## Calculated band gaps of crystals that contain oxygen

For 15 crystals that contain oxygen, we report the band gaps as obtained from calculations with PW91, run in GPAW 26.7.0. The geometries come from an earlier relaxation with PBEsol and were kept as they were for the present calculations. The mean atomic mass is included for reference and comes from the formula, not from the calculations.

```
crystal             band gap (eV)  mean atomic mass (u)
CrAs2O6 (P-31m)              0.00                 33.09
ZnCdO2 (P4/mmm)              0.00                 52.45
Sr4ZrTi3O12 (Pmmm)           2.10                 38.86
Zr2InTlO6 (Amm2)             2.80                 59.76
ZnCd2CuO4 (P3m1)             0.00                 52.22
Sr2CuO3 (Immm)               0.00                 47.80
Sc2ZrPbO6 (R32)              2.38                 48.43
VRuO4 (Cmmm)                 0.00                 36.00
HfVO4 (Cm)                   0.29                 48.90
Sr2ZrHfO6 (I4/m)             3.94                 54.09
ZrTiSi2O8 (P1)               4.05                 26.94
Fe3NiO6 (R3)                 0.00                 32.22
ZrTiO4 (P2/c)                2.83                 33.85
TaVO5 (Pmn2_1)               1.64                 44.56
SrCO3 (Pnma)                 4.48                 29.53
```

Although the band gap of Zr2InTlO6 is close to that of ZrTiO4, at 2.80 eV compared with 2.83 eV, the two crystals have clearly different mean atomic masses, 59.76 u for Zr2InTlO6 and 33.85 u for ZrTiO4. No clear trend connects the band gap with the mean atomic mass here. Averaged over the 6 crystals that contain zirconium, the band gap is 3.02 eV. For the remaining crystals the mean is 0.71 eV.